Below you'll find 12 crystals that contain silver with their Young's modulus and Debye temperature. These are calculated values. The method was EAM, run in LAMMPS 22 Jul 2025. The mean atomic mass is not a result of the calculations. It follows from the formula.

```
crystal            Young's modulus (GPa)  mean atomic mass (u)  elastic Debye temperature (K)
AgPtMo6 (Pm-3)                    285.66                 109.8                            411
Cu2AgPt (P2/m)                    114.72                 107.5                            252
Ag3Pd (P-6m2)                      95.12                 107.5                            237
ZrAg (R-3m)                        77.13                  99.5                            228
AlAg8 (I4/mmm)                     81.32                  98.9                            229
CoAg2 (CdI2 type)                 125.74                  91.6                            292
CuAg (P4/mmm)                     124.52                  85.7                            298
CoCu2Ag2 (R3m)                    100.78                  80.4                            274
AlCu2Ag2 (R3m)                     87.83                  74.0                            270
Cu7Ag (P-6m2)                     110.38                  69.1                            304
Co9Ag (Amm2)                      151.35                  63.8                            367
Al3CuAg (R3m)                      90.49                  50.5                            335
```

- Crystals with a higher Debye temperature mostly have a higher Young's modulus as well. It is a tendency, not a strict rule.
- Compare Al3CuAg with Cu2AgPt. Al3CuAg has the higher Debye temperature of the two, 335 K against 252 K. Its Young's modulus is still lower, 90.49 GPa against 114.72 GPa.
- The Debye temperature ranges from 228 K for ZrAg to 411 K for AgPtMo6.